### Degree of spin polarisation near the Fermi level, maximum atomic spin moment, mean nearest-neighbour distance and formation energy for a set of crystals of space group R-3m

The following table covers 9 crystals of space group R-3m. The degree of spin polarisation near the Fermi level, maximum atomic spin moment, mean nearest-neighbour distance and formation energy given there were calculated in VASP with PBEsol.

<table>
<tr><th>crystal</th><th>degree of spin polarisation (%)</th><th>max. spin moment of an atom (μB)</th><th>mean nearest-neighbour distance (Å)</th><th>formation energy (eV/atom)</th></tr>
<tr><td>CrMoN2</td><td>38.16</td><td>2.5</td><td>2.0698</td><td>−0.44</td></tr>
<tr><td>MgCoO2</td><td>100.00</td><td>2.6</td><td>2.0814</td><td>−1.72</td></tr>
<tr><td>CoNiCu4</td><td>55.18</td><td>1.4</td><td>2.3386</td><td>0.62</td></tr>
<tr><td>Fe3Ni2</td><td>64.56</td><td>2.6</td><td>2.3927</td><td>0.07</td></tr>
<tr><td>CrFe3</td><td>21.96</td><td>2.0</td><td>2.4122</td><td>0.06</td></tr>
<tr><td>Mn2PBr</td><td>28.17</td><td>2.7</td><td>2.4195</td><td>−0.24</td></tr>
<tr><td>Fe3Ni</td><td>42.37</td><td>2.5</td><td>2.4236</td><td>0.03</td></tr>
<tr><td>CoNiPt4Ru2</td><td>18.52</td><td>1.7</td><td>2.5452</td><td>0.29</td></tr>
<tr><td>MnZnTe2</td><td>4.37</td><td>3.6</td><td>2.7823</td><td>−0.07</td></tr>
</table>

Of the crystals in the table, MnZnTe2 has the largest mean nearest-neighbour distance, at 2.7823 Å, and CrMoN2 has the smallest mean nearest-neighbour distance, at 2.0698 Å. The degree of spin polarisation near the Fermi level and the mean nearest-neighbour distance tend to move in opposite directions: crystals with a higher degree of spin polarisation near the Fermi level mostly show a smaller mean nearest-neighbour distance. For Fe3Ni2 and CrMoN2 the tendency is reversed. The degree of spin polarisation near the Fermi level is 64.56 % for Fe3Ni2 and 38.16 % for CrMoN2, while the mean nearest-neighbour distance is 2.3927 Å and 2.0698 Å, so that the mean nearest-neighbour distance of Fe3Ni2 is larger despite its higher degree of spin polarisation near the Fermi level.